Lattice parameter b, volume per atom and degree of spin polarisation near the Fermi level of crystals of space group Fmm2

For 9 crystals of space group Fmm2 I give here the lattice parameter b, volume per atom and degree of spin polarisation near the Fermi level. The values come from my own calculations with PBEsol, run in GPAW.

```
crystal      b (Å)  volume per atom (Å³)  degree of spin polarisation (%)
FeCoNi2B2     7.07                  8.57                            35.74
FeCoPt2B2     7.36                 10.66                            41.22
FeCo2NiB2     7.07                  8.57                            47.93
Li2VSe2       8.42                 20.18                            90.60
Tl2OsBr3Cl3  10.05                 26.66                            94.25
Na2OsBr3Cl3   9.78                 27.34                            95.77
K2OsBr3Cl3   10.07                 27.36                            97.41
Rb2OsBr3Cl3  10.09                 28.70                            98.84
Cs2OsBr3Cl3  10.51                 30.94                            99.68
```

A higher degree of spin polarisation near the Fermi level mostly goes with a larger volume per atom in this table. The tendency does not hold for FeCo2NiB2 and FeCoPt2B2: with 47.93 % the degree of spin polarisation near the Fermi level of FeCo2NiB2 is higher than the 41.22 % of FeCoPt2B2, while the volume per atom of FeCo2NiB2, 8.57 Å³, is smaller than that of FeCoPt2B2, 10.66 Å³. The highest degree of spin polarisation near the Fermi level in the table belongs to Cs2OsBr3Cl3 (99.68 %), the lowest to FeCoNi2B2 (35.74 %). In the series Na2OsBr3Cl3 95.77 %, K2OsBr3Cl3 97.41 %, Rb2OsBr3Cl3 98.84 %, Cs2OsBr3Cl3 99.68 % a single element is replaced by the next one down its group each time, and each replacement raises the degree of spin polarisation near the Fermi level.